Calculated band gap, energy above the bulk and mean nearest-neighbour distance of sheets that contain bismuth

The band gap, energy above the bulk and mean nearest-neighbour distance of 11 sheets that contain bismuth were computed with VASP 6.6.1, using PBE+D3(BJ), and are shown in the following table.

```
crystal                form  band gap (eV)  energy above the bulk (J/m²)  mean nearest-neighbour distance (Å)
Bi2SeS2            2 layers          0.633                          0.37                                 2.79
BiTeCl             3 layers          0.300                          0.39                                 2.97
Bi3SbTe3S3     single layer          0.814                          0.40                                 2.89
Bi2Sb2TeSe4S       2 layers          0.342                          0.42                                 2.83
InBi2SbTe3Se3  single layer          0.755                          0.42                                 2.85
Bi5SbTe9           2 layers          0.522                          0.45                                 3.07
NbBiCl             3 layers          0.000                          0.49                                 2.70
InBiPCl            2 layers          0.000                          0.70                                 2.78
NiBBiN         single layer          0.000                          0.88                                 1.88
Cu3Bi2             3 layers          0.000                          0.89                                 2.55
AgBiAsCl           2 layers          0.000                          1.07                                 2.70
```

As a rule, the mean nearest-neighbour distance is larger where the band gap is larger, though the rule is not strict. One exception is Bi2SeS2. Its band gap is larger than that of BiTeCl (0.633 eV against 0.300 eV), and still its mean nearest-neighbour distance, at 2.79 Å, is smaller than that of BiTeCl, at 2.97 Å. Likewise, Bi3SbTe3S3 does not follow the tendency when set beside Bi5SbTe9. Although Bi3SbTe3S3 has a larger band gap than Bi5SbTe9 (0.814 eV and 0.522 eV), its mean nearest-neighbour distance is smaller, at 2.89 Å against 3.07 Å for Bi5SbTe9. Of the crystals in the table, Bi5SbTe9 has the largest mean nearest-neighbour distance (3.07 Å) and NiBBiN the smallest (1.88 Å).